**Computed minimum direct gaps of crystals of four elements**

Here 13 crystals of four elements are listed with minimum direct gaps. These values were calculated in GPAW with LDA. Mean atomic masses come from the chemical formula alone.

```
crystal      structure  minimum direct gap (eV)  mean atomic mass (u)
Hf4CoIr3Sb4      P-43m                     1.23                 153.0
BeCdHgSe3         P3m1                     0.21                  93.2
Cs2Zn3TeN2      P6/mmm                     0.67                  77.2
CaPt3PbO8          R3m                     0.61                  73.9
Zn4Si3GeAs8        P-4                     0.80                  63.6
NbAlPb2O6         Pmm2                     1.23                  63.0
Al2InAs2P         P3m1                     1.43                  58.3
BaTi2PbO6        Fm-3m                     1.91                  53.6
SrCaSn2O6         Imm2                     2.42                  46.1
YAuS2O8           Amm2                     2.46                  39.8
Y2VPO8           I-4m2                     3.20                  32.3
CaGeBH            P3m1                     1.69                  31.1
LiAlGeO4           I-4                     4.32                  24.4
```

Of the crystals in the table, LiAlGeO4 has the largest minimum direct gap, at 4.32 eV. The smallest minimum direct gap belongs to BeCdHgSe3, at 0.21 eV. A higher mean atomic mass mostly goes with a smaller minimum direct gap. This is a tendency, not a strict rule. Compare Hf4CoIr3Sb4 with CaPt3PbO8. The mean atomic mass of Hf4CoIr3Sb4 is higher: 153.0 u against 73.9 u. The minimum direct gap of Hf4CoIr3Sb4 is larger: 1.23 eV against 0.61 eV. SrCaSn2O6 and CaGeBH likewise run against the tendency. The mean atomic mass of SrCaSn2O6, 46.1 u, is higher than that of CaGeBH, 31.1 u. The minimum direct gap of SrCaSn2O6, 2.42 eV, is still larger than that of CaGeBH, 1.69 eV. The 7 crystals that contain oxygen have a mean minimum direct gap of 2.31 eV. For the others the mean is 1.00 eV.